**Crystals that contain carbon: calculated Young's modulus, minimum optical phonon frequency, Debye temperature and Poisson's ratio**

This table collects our PET-MAD-S 1.6 results for the Young's modulus, minimum optical phonon frequency, Debye temperature and Poisson's ratio of 11 crystals that contain carbon. We run all calculations in UPET 0.3.1.

```
crystal,structure,Young's modulus (GPa),min. optical phonon at Γ (cm⁻¹),elastic Debye temperature (K),Poisson's ratio
ZrHfCN,P4/mmm,383.1,164.6,570,0.1973
HfTiSiC,Pmc2_1,287.6,129.0,519,0.2359
Zr4Hf4C3N5,Cm,370.1,91.7,558,0.2053
Nb5MoB3C3,P3m1,263.7,83.6,533,0.3544
HfTa4C5,C2/m,362.2,80.9,471,0.2568
Si4Ge4SnC,Cm,135.3,74.6,426,0.2369
Ta2NbW2C5,R-3m,365.9,59.9,487,0.2818
Zr2RuC,P6_3/mmc,225.2,56.8,444,0.2852
AlW3C2,P6_3/mmc,313.0,41.5,431,0.2863
Si3Ge4Pb2C,R3m,51.7,23.7,213,0.3600
Li3AgB4C4,P2/m,170.2,-41.9,693,0.3100
```

Li3AgB4C4 gives the lowest minimum optical phonon frequency we find in this table, −41.9 cm⁻¹, while ZrHfCN gives the highest minimum optical phonon frequency, 164.6 cm⁻¹. In most cases, a higher minimum optical phonon frequency goes with a lower Poisson's ratio. Nb5MoB3C3 and Ta2NbW2C5 go against this tendency. The minimum optical phonon frequency of Nb5MoB3C3 is higher (83.6 cm⁻¹ against 59.9 cm⁻¹), yet its Poisson's ratio is higher (0.3544 against 0.2818). We split the table into the 4 crystals that contain hafnium and the others. The mean minimum optical phonon frequency is 116.5 cm⁻¹ for the first group and 42.6 cm⁻¹ for the second.

A minus sign in front of a phonon frequency in the table denotes an imaginary frequency, and an imaginary frequency means that the structure is not stable in this form. The results say nothing about whether all of these crystals can be made. Some of them exist only on paper.